Calculated density, mean nearest-neighbour distance and band gap of crystals that contain aluminium

For 13 crystals that contain aluminium, the density, mean nearest-neighbour distance and band gap listed here were calculated with r2SCAN+D4, using VASP 6.6.1. The mean atomic mass in the table is not a result of the calculations but follows from the formula.

| crystal | structure | density (g/cm³) | mean nearest-neighbour distance (Å) | band gap (eV) | mean atomic mass (u) |
|---|---|---|---|---|---|
| AlNO4 | I-4 | 2.723 | 1.438 | 6.749 | 17 |
| AlPO4 | I-4 | 2.267 | 1.558 | 6.619 | 20 |
| AlGa2P3 | P3m1 | 3.568 | 2.353 | 1.856 | 43 |
| Al5GaAs5P | Cm | 3.803 | 2.421 | 1.719 | 51 |
| GaAlAs2 | P-4m2 | 4.536 | 2.446 | 1.492 | 62 |
| AlSb | wurtzite | 4.223 | 2.666 | 1.410 | 74 |
| Al4Te2SeS | P3m1 | 3.597 | 2.518 | 1.338 | 59 |
| AlGa2As3 | P3m1 | 4.801 | 2.445 | 1.318 | 65 |
| InAlSb2 | P-4m2 | 5.019 | 2.716 | 1.006 | 96 |
| AlGa3SbAs3 | Amm2 | 5.041 | 2.470 | 0.699 | 73 |
| GaAlSb2 | P3m1 | 4.893 | 2.654 | 0.538 | 85 |
| Al3Cu | C2/m | 4.143 | 2.650 | 0.000 | 36 |
| Al3Cu | P4/mmm | 4.165 | 2.624 | 0.000 | 36 |

With 2.716 Å, InAlSb2 has the largest mean nearest-neighbour distance in the table, and AlNO4 has the smallest, at 1.438 Å. In general, a larger mean nearest-neighbour distance goes with a smaller band gap, though not in every case. For AlSb, the mean nearest-neighbour distance of 2.666 Å exceeds the 2.470 Å of AlGa3SbAs3, yet its band gap is larger, 1.410 eV against 0.699 eV, contrary to the trend.